## Calculated mean nearest-neighbour distance and surface energy for films with (10-11) faces

Calculated mean nearest-neighbour distance and surface energy of 6 films with (10-11) faces (PBE, CP2K).

| crystal | crystal structure | film | mean nearest-neighbour distance (Å) | surface energy (J/m²) |
|---|---|---|---|---|
| Ni3S2(10-11) | R32 | 8.1 Å | 2.23 | 0.7 |
| MgGeO3(10-11) | R-3 | 8.2 Å | 1.88 | 1.6 |
| Te(10-11) | P3_121 | 9.5 Å | 2.90 | 0.2 |
| GeSb2Te4(10-11) | R-3m | 7.5 Å | 2.87 | 0.2 |
| Mo2N(10-11) | R-3m | 4.9 Å | 2.07 | 2.1 |
| Al4Cd(10-11) | R-3m | 5.0 Å | 2.69 | 0.7 |

Crystals with a higher surface energy mostly have a smaller mean nearest-neighbour distance. Compared with MgGeO3(10-11), Mo2N(10-11) has the higher surface energy (2.1 J/m² against 1.6 J/m²), yet its mean nearest-neighbour distance of 2.07 Å is larger than the 1.88 Å of MgGeO3(10-11).